Each row is one of 9 point defects in crystals that contain hafnium. The change in volume per atom, maximum atomic spin moment and distance to the site's neighbours come from calculations with PBEsol. The program was the unnamed code.

| crystal | crystal structure | defect | change in volume (%) | max. spin moment of an atom (μB) | mean distance to neighbours (Å) |
|---|---|---|---|---|---|
| Hf2TiO6 | C222 | 25% Ag | -10.46 | 0.206 | 1.9379 |
| ZrHfTi2O8 | Cm | Al-doped, cell of 36 atoms | -0.78 | 0.192 | 1.9203 |
| HfSnO4 | Pmma | 12.5% N | -0.73 | 0.642 | 2.0228 |
| Hf3N2O3 | Cmcm | Nb-doped, cell of 32 atoms | -0.35 | 0.390 | 2.0942 |
| HfO2 | P4_2/nmc | 6.25% V | -0.09 | 0.781 | 1.8312 |
| ZrHfO4 | I-4m2 | 20% Y | 1.98 | 0.113 | 2.2220 |
| ZrHfSi2O8 | Cm | 25% V | 2.64 | 0.662 | 1.9413 |
| HfSiO4 | I4_1/amd | Ba-doped, cell of 48 atoms | 4.13 | 0.161 | 2.4652 |
| HfTi2VO8 | Cmm2 | Bi-doped, cell of 24 atoms | 10.35 | 0.422 | 2.2862 |

Compare the distance to the site's neighbours with the change in volume per atom. In most cases the crystal whose distance to the site's neighbours is larger also has the larger change in volume per atom. Compare Hf2TiO6 with 25% Ag and HfO2 with 6.25% V. Hf2TiO6 with 25% Ag has the larger distance to the site's neighbours, 1.9379 Å against 1.8312 Å. But its change in volume per atom, -10.46 %, is smaller than the -0.09 % of HfO2 with 6.25% V. The distance to the site's neighbours ranges from 1.8312 Å for HfO2 with 6.25% V to 2.4652 Å for Ba-doped HfSiO4. Hf2TiO6 with 25% Ag has a distance to the site's neighbours of 1.9379 Å, and Al-doped ZrHfTi2O8 one of 1.9203 Å. That is nearly the same. Yet the change in volume per atom is -10.46 % for Hf2TiO6 with 25% Ag and -0.78 % for Al-doped ZrHfTi2O8.